This page collects calculated density of states near the Fermi level and Fermi velocity for 9 crystals of space group R3m. The calculations were carried out in SIESTA 5.4.2 at the LDA level. Prior to these calculations, the structures were relaxed with PBE. The mean atomic mass is not a calculated result but follows from the formula.

```
crystal  mean atomic mass (u)  DOS within 0.2 eV of the Fermi level (states/eV per atom)  mean Fermi velocity (×10⁵ m/s)
Y2ClF                      58                                                      1.722                           1.230
TaSiC2                     58                                                      0.393                           3.700
NbInGeC                    73                                                      0.452                           5.653
Ti2AlCo                    45                                                      1.029                           1.873
InBSb2                     92                                                      0.196                           4.734
NbTlGeC                    95                                                      0.410                           5.761
CoPdSeO                    65                                                      0.750                           1.846
NbAuGeC                    94                                                      0.427                           5.086
InAuSb2                   139                                                      0.659                           5.739
```

Of all crystals in the table, Y2ClF has the lowest Fermi velocity (1.230 ×10⁵ m/s) and NbTlGeC the highest (5.761 ×10⁵ m/s). When the crystals are compared by mean atomic mass, those with the higher values are mostly found to have a higher Fermi velocity too. An exception is found for Y2ClF and Ti2AlCo: the mean atomic mass of Y2ClF is higher (58 u against 45 u), yet its Fermi velocity is lower (1.230 ×10⁵ m/s against 1.873 ×10⁵ m/s). Among the listed crystals, 3 contain germanium. Their mean Fermi velocity is 5.500 ×10⁵ m/s, against 3.187 ×10⁵ m/s for the others.